# Crystals that contain tin: volume per atom and density

Using GPAW with PBE, we computed the volume per atom and density of 7 crystals that contain tin. The table summarizes the results. Mean atomic mass is set by the formula alone and is not a calculated quantity.

```
crystal,structure,volume per atom (Å³),density (g/cm³),mean atomic mass (u)
Li18Si3Sn5,P3m1,17.62,2.9,30.87
Si5Ge3SnC3,P3m1,16.82,4.2,42.75
SiSn,wurtzite,27.83,4.4,73.40
Sn3TeS2,P-3m1,27.25,5.6,91.31
Sr2ZrSnO6,P4/mbm,13.89,5.8,48.12
SnPbSe2,P4/nmm,28.80,7.0,120.96
SnPb,I-4m2,30.65,8.8,162.95
```

On the whole, entries whose density is higher also show a higher mean atomic mass. Compare Sr2ZrSnO6 and SiSn: Sr2ZrSnO6 has the higher density, 5.8 g/cm³ against 4.4 g/cm³, yet its mean atomic mass of 48.12 u is lower than the 73.40 u found for SiSn. The volume per atom of SiSn, 27.83 Å³, exceeds that of Sr2ZrSnO6, 13.89 Å³. This is why SiSn is the less dense crystal, even with heavier atoms.

Because PBE usually gives slightly larger volumes than measured, the densities here are likely slightly too low.